Table of outward shift of the neighbours and maximum shift of a host atom across point defects in crystals that contain tin

This memo covers 10 point defects in crystals that contain tin. Their outward shift of the neighbours and maximum shift of a host atom come from rigid-ion Morse calculations run in LAMMPS and are given in the table that follows.

```json
[
  {"crystal": "Ba3ZrSn2O9", "crystal structure": "P4/mmm", "defect": "Zr-on-Sn antisite, cell of 30 atoms", "mean outward shift of neighbours (Å)": 0.03, "max. shift of a host atom (Å)": 0.0},
  {"crystal": "SiGeSn2O8", "crystal structure": "Cmm2", "defect": "Si-on-Ge antisite, cell of 48 atoms", "mean outward shift of neighbours (Å)": -0.04, "max. shift of a host atom (Å)": 0.0},
  {"crystal": "Ba2TiSnO6", "crystal structure": "Fm-3m", "defect": "Sn-on-Ti antisite, cell of 40 atoms", "mean outward shift of neighbours (Å)": 0.05, "max. shift of a host atom (Å)": 0.1},
  {"crystal": "SiGe2SnO8", "crystal structure": "Cmm2", "defect": "Sn-on-Ge antisite (site 2 of 2), cell of 24 atoms", "mean outward shift of neighbours (Å)": 0.09, "max. shift of a host atom (Å)": 0.1},
  {"crystal": "GeSnO4", "crystal structure": "Cmmm", "defect": "Sn-on-Ge antisite, cell of 24 atoms", "mean outward shift of neighbours (Å)": 0.10, "max. shift of a host atom (Å)": 0.1},
  {"crystal": "Ge3SnO8", "crystal structure": "Cmmm", "defect": "Sn-on-Ge antisite (site 1 of 2), cell of 24 atoms", "mean outward shift of neighbours (Å)": 0.09, "max. shift of a host atom (Å)": 0.1},
  {"crystal": "GeSn3O8", "crystal structure": "P2/m", "defect": "Sn-on-Ge antisite, cell of 48 atoms", "mean outward shift of neighbours (Å)": 0.11, "max. shift of a host atom (Å)": 0.1},
  {"crystal": "Mg2GeSnO6", "crystal structure": "R3", "defect": "Sn-on-Ge antisite, cell of 40 atoms", "mean outward shift of neighbours (Å)": 0.12, "max. shift of a host atom (Å)": 0.2},
  {"crystal": "SnSiO4", "crystal structure": "Cmmm", "defect": "Sn-on-Si antisite, cell of 24 atoms", "mean outward shift of neighbours (Å)": 0.13, "max. shift of a host atom (Å)": 0.2},
  {"crystal": "Si3SnO8", "crystal structure": "C2", "defect": "Sn-on-Si antisite (site 1 of 2), cell of 24 atoms", "mean outward shift of neighbours (Å)": 0.28, "max. shift of a host atom (Å)": 0.3}
]
```

The largest outward shift of the neighbours in the table belongs to the Sn-on-Si antisite in Si3SnO8, and the smallest outward shift of the neighbours belongs to the Si-on-Ge antisite in SiGeSn2O8. Sorting by outward shift of the neighbours and by maximum shift of a host atom gives broadly similar orders, since crystals with a larger outward shift of the neighbours tend to have a larger maximum shift of a host atom.